Using SevenNet at the SevenNet-0 level, I obtained the defect formation energy and outward shift of the neighbours of 14 calcium vacancies, as listed below.

```
crystal,crystal structure,defect,defect formation energy (eV),mean outward shift of neighbours (Å)
CaSi2,P4_332,"Ca vacancy, cell of 23 atoms",0.6,-0.024
Ca2In8Ag,P4/mmm,"Ca vacancy, cell of 32 atoms",1.6,-0.081
CaMnSi,P4/nmm,"Ca vacancy, cell of 23 atoms",1.7,-0.006
CaGa2Sb2,R-3m,"Ca vacancy, cell of 34 atoms",1.9,0.046
CaAl2Ni3,P6/mmm,"Ca vacancy, cell of 35 atoms",1.9,0.043
CaMn2Te3,P-3m1,"Ca vacancy, cell of 23 atoms",2.4,0.006
CaMgHf2P4,P4/mmm,"Ca vacancy, cell of 31 atoms",3.0,-0.222
Ca2BrN,R-3m,"Ca vacancy, +2.25% biaxial strain in the (0001) plane, cell of 27 atoms",3.6,0.283
Ca4Te3Se,Pm-3m,"Ca vacancy (next to 6 Te), cell of 31 atoms",3.8,0.016
Ca2NF,R-3m,"Ca vacancy, cell of 27 atoms",4.1,0.249
SrCaTi2O6,I-42m,"Ca vacancy, cell of 39 atoms",7.6,0.199
CaHfO2F2,R3m,"Ca vacancy, cell of 23 atoms",9.5,0.123
CaSeO4,I4_1/a,"Ca vacancy, cell of 23 atoms",10.4,0.057
SrCaF4,P4/mmm,"Ca vacancy, cell of 47 atoms",12.0,0.319
```

The defect formation energy ranges from 0.6 eV for the Ca vacancy in CaSi2 up to 12.0 eV for the Ca vacancy in SrCaF4. In most cases, the crystal with the higher defect formation energy also has the larger outward shift of the neighbours. One counterexample is the Ca vacancy in CaSeO4 compared with the Ca vacancy in Ca2BrN. Its defect formation energy is higher (10.4 eV versus 3.6 eV), while its outward shift of the neighbours is smaller (0.057 Å versus 0.283 Å). The 3 crystals that contain oxygen have a mean defect formation energy of 9.2 eV. For the others the mean is 3.3 eV.

Each defect is neutral, and any atom added or removed is exchanged with its pure element.